The values of band gap and maximum atomic spin moment shown here for 7 crystals of space group R-3 come from PBEsol+SOC calculations carried out in VASP. Before these calculations, all structures had been relaxed using PBEsol. The mean atomic mass is not a calculated result. It follows directly from the chemical formula.

| crystal | mean atomic mass (u) | band gap (eV) | max. spin moment of an atom (μB) |
|---|---|---|---|
| Ba2SrRuSe6 | 94 | 0.0 | 1.04 |
| Ba2SrRuS6 | 66 | 0.0 | 1.18 |
| Ba2SrRuO6 | 56 | 0.0 | 1.22 |
| La2MnCdO6 | 54 | 1.8 | 2.69 |
| CaLa2MnO6 | 47 | 1.8 | 2.68 |
| Ti3MnS6 | 39 | 0.0 | 2.81 |
| MnNiF6 | 28 | 0.9 | 2.80 |

- Of all the entries, Ti3MnS6 comes out with the largest maximum atomic spin moment (2.81 μB) and Ba2SrRuSe6 with the smallest maximum atomic spin moment (1.04 μB).
- A higher mean atomic mass tends to go with a smaller maximum atomic spin moment, although not in every case.
- Comparing La2MnCdO6 and CaLa2MnO6 shows an exception. The mean atomic mass is higher for La2MnCdO6 (54 u) than for CaLa2MnO6 (47 u). The maximum atomic spin moment, however, is larger for La2MnCdO6 (2.69 μB) than for CaLa2MnO6 (2.68 μB).
- The mean maximum atomic spin moment is 1.15 μB for the 3 crystals that contain strontium and 2.75 μB for all the others.
- The series Ba2SrRuO6 1.22 μB, Ba2SrRuS6 1.18 μB, Ba2SrRuSe6 1.04 μB changes a single element down a group, and the maximum atomic spin moment falls with each step.